## Crystals that contain oxygen: calculated densities of states near the Fermi level

For 6 crystals that contain oxygen, the densities of states near the Fermi level were calculated in SIESTA at the PBE level and are listed below. Structures used here had been relaxed beforehand with PBEsol. Mean atomic mass in the table comes from the chemical formula, not from the calculations.

| crystal | mean atomic mass (u) | DOS within 0.2 eV of the Fermi level (states/eV per atom) |
|---|---|---|
| VCoO4 (Cmmm) | 28.98 | 0.50 |
| NaZr2GaO6 (P4/mmm) | 37.12 | 0.49 |
| SrZrTi2O6 (P4/mmm) | 37.06 | 0.48 |
| Na2CoGeO4 (P-3m1) | 30.19 | 0.38 |
| SrFeO3 (cubic perovskite) | 38.29 | 0.21 |
| La2TiCoO6 (P4/mmm) | 48.06 | 0.16 |

As a general tendency, a higher density of states near the Fermi level goes with a lower mean atomic mass in this table. Compare NaZr2GaO6 with Na2CoGeO4. The density of states near the Fermi level of NaZr2GaO6 is higher (0.49 states/eV per atom against 0.38 states/eV per atom), yet its mean atomic mass (37.12 u) is higher than that of Na2CoGeO4 (30.19 u). At the top of the density of states near the Fermi level range sits VCoO4 with 0.50 states/eV per atom. At the bottom is La2TiCoO6 with 0.16 states/eV per atom.